Films that contain arsenic: band gap and electron affinity

Listed here are band gap and electron affinity for 11 films that contain arsenic. They were obtained from calculations with GPAW 26.7.0 at the HSE06@PBE level. The input structures were relaxed with PBEsol prior to this work.

```
crystal           crystal structure    film  band gap (eV)  electron affinity (eV)
Ga3As2P(100)                  I-4m2   5.9 Å            0.8                     4.7
Al3Ga2InAs6(010)                 Cm   6.1 Å            0.8                     4.7
Ga3AsP2(100)                  I-4m2   5.8 Å            0.9                     4.7
LiAsSe2(110)                   C2/m  10.8 Å            0.9                     4.5
Ir2SbAsS2(001)                 P2_1  17.7 Å            1.1                     4.3
In3AsP2(11-20)                 P3m1   6.3 Å            1.1                     4.4
NaMgAs(100)                  P4/nmm  10.9 Å            1.4                     3.2
Ga5SbAs4(010)                    Cm   8.2 Å            1.5                     3.7
Al2AsP(11-20)                  P3m1  11.8 Å            2.3                     3.6
Tl3AsSe3(11-20)                 R3m   4.9 Å            2.4                     2.6
AgAsO2(001)                      C2   6.3 Å            3.5                     2.5
```

Crystals with a larger electron affinity tend to have a smaller band gap, though not in every case. The tendency does not hold for Ga5SbAs4(010) compared with NaMgAs(100). With a larger electron affinity (3.7 eV, against 3.2 eV for NaMgAs(100)), Ga5SbAs4(010) has a larger band gap, 1.5 eV against 1.4 eV. The mean electron affinity is 4.5 eV over the 4 crystals that contain gallium and 3.6 eV over all other entries.